Elastic constant C33, minimum optical phonon frequency, elastic constant C13 and elastic constant C12 computed for crystals of space group P-6m2

The table listed the elastic constant C33, minimum optical phonon frequency, elastic constant C13 and elastic constant C12 of 14 crystals of space group P-6m2, calculated with PET-OMat-S in UPET 0.3.1.

| crystal | C33 (GPa) | min. optical phonon at Γ (cm⁻¹) | C13 (GPa) | C12 (GPa) |
|---|---|---|---|---|
| HfW5N6 | 483.3 | 60 | 281.16 | 254.4 |
| TaV5N6 | 835.0 | 95 | 157.02 | 161.6 |
| Zr2Nb3N5 | 631.1 | 94 | 139.61 | 145.8 |
| Co2Pd2SiGe | 271.7 | 67 | 99.09 | 335.7 |
| Zr6AlSiC4 | 274.2 | 55 | 81.11 | 84.6 |
| YGaN2 | 222.3 | -264 | 76.83 | 136.8 |
| Ni7Sn4 | 238.6 | 50 | 65.30 | 144.1 |
| InCuSn2 | 65.7 | 44 | 47.25 | 50.3 |
| RbCd6Au4 | 63.6 | 33 | 41.69 | 44.9 |
| ScAl3C3 | 252.2 | 51 | 39.95 | 127.0 |
| LiLa2ZnIn2 | 35.7 | -60 | 35.83 | 29.0 |
| Sr2AgAuAs2 | 62.3 | 52 | 26.81 | 47.9 |
| KMoAsCl2 | 72.6 | 75 | 19.02 | 61.9 |
| Na2Be3S4 | 42.3 | 54 | 7.96 | 39.2 |

The minimum optical phonon frequency ranged from -264 cm⁻¹ for YGaN2 to 95 cm⁻¹ for TaV5N6. The table showed a tendency for crystals of higher minimum optical phonon frequency to have a higher elastic constant C33. Not every crystal followed this tendency. Na2Be3S4, with a minimum optical phonon frequency of 54 cm⁻¹, had a higher minimum optical phonon frequency than YGaN2 (-264 cm⁻¹), yet its elastic constant C33 of 42.3 GPa was lower than the 222.3 GPa of YGaN2.

Negative numbers in the phonon table denoted imaginary frequencies. Their presence meant that the structure was not stable in this form.